## Calculated elastic constant C44, elastic constant C12 and Young's modulus of elemental crystals

The table lists the elastic constant C44, elastic constant C12 and Young's modulus of 13 elemental crystals. All values were calculated with rVV10 in VASP 6.6.1.

| crystal | C44 (GPa) | C12 (GPa) | Young's modulus (GPa) |
|---|---|---|---|
| K (bcc) | 3.0 | 3.90 | 3.68 |
| Na (bcc) | 6.8 | 8.33 | 7.91 |
| Li (fcc) | 12.0 | 13.30 | 15.58 |
| Sn (diamond) | 23.9 | 27.02 | 47.01 |
| Si (diamond) | 75.2 | 54.92 | 151.97 |
| Al (fcc) | 39.1 | 60.85 | 88.83 |
| Ag (fcc) | 41.0 | 83.62 | 73.30 |
| C (diamond) | 549.7 | 118.83 | 1097.93 |
| Cu (fcc) | 74.9 | 120.27 | 129.35 |
| Au (fcc) | 23.6 | 124.92 | 46.90 |
| Pd (fcc) | 61.2 | 147.52 | 111.07 |
| Ni (fcc) | 123.6 | 153.30 | 233.63 |
| Tc (fcc) | 162.4 | 221.70 | 341.42 |

Crystals with a higher elastic constant C44 mostly have a higher Young's modulus as well. Ag and Al form an exception. Ag has the higher elastic constant C44 of the two, with 41.0 GPa against 39.1 GPa. Its Young's modulus, however, is lower, with 73.30 GPa against 88.83 GPa. Of the crystals in the table, 3 have the diamond structure. For these, the elastic constant C44 averages 216.3 GPa. For the rest, it averages 54.8 GPa. The highest elastic constant C44 belongs to C. The lowest elastic constant C44 belongs to K.